### Distance to the site's neighbours and change in volume per atom of gallium-doped crystals, calculated values

For 14 gallium-doped crystals, we calculated the distance to the site's neighbours and change in volume per atom with PBEsol, using VASP. The results are given below.

| crystal | crystal structure | defect | mean distance to neighbours (Å) | change in volume (%) |
|---|---|---|---|---|
| TlPbI3 | Cmcm | Ga-doped, cell of 30 atoms | 2.9846 | −2.3 |
| Mg3Pb3SeS5 | P3m1 | Ga-doped, cell of 48 atoms | 2.8161 | −1.4 |
| Ag3Hg | Cu3Au type | Ga-doped, cell of 32 atoms | 2.8683 | −0.7 |
| TiNbAl6 | C2/m | Ga-doped, cell of 24 atoms | 2.8077 | −0.3 |
| Cd3HgSe4 | P3m1 | Ga-doped, cell of 32 atoms | 2.4965 | −0.2 |
| Al5Rh4Ir | P4/m | Ga-doped, cell of 30 atoms | 2.5792 | 0.1 |
| Si7Ge3Sn2 | P3m1 | Ga-doped, cell of 36 atoms | 2.4699 | 0.2 |
| MgCdHgTe3 | P3m1 | Ga-doped, cell of 24 atoms | 2.7572 | 0.2 |
| HfZn2SnO6 | R3 | Ga-doped, cell of 40 atoms | 1.9381 | 0.7 |
| SiC | P3m1 | Ga-doped, cell of 40 atoms | 1.9896 | 0.9 |
| HfSiC2 | P3m1 | Ga-doped, cell of 36 atoms | 2.0942 | 1.0 |
| HfTiSi2C4 | P3m1 | Ga-doped, cell of 32 atoms | 2.0619 | 1.1 |
| NbSiC2 | R3m | Ga-doped, cell of 28 atoms | 2.0716 | 1.2 |
| Zn3Al2S6 | R3 | Ga-doped, cell of 33 atoms | 2.4391 | 1.3 |

The change in volume per atom spans from −2.3 % for Ga-doped TlPbI3 to 1.3 % for Ga-doped Zn3Al2S6. Crystals with a larger distance to the site's neighbours tend to have a smaller change in volume per atom. Ga-doped Zn3Al2S6 departs from this trend. Its distance to the site's neighbours is larger than that of Ga-doped HfZn2SnO6 (2.4391 Å against 1.9381 Å), yet its change in volume per atom is larger (1.3 % against 0.7 %). For the 4 crystals that contain carbon, the mean change in volume per atom is 1.1 %. The remaining crystals average −0.2 %.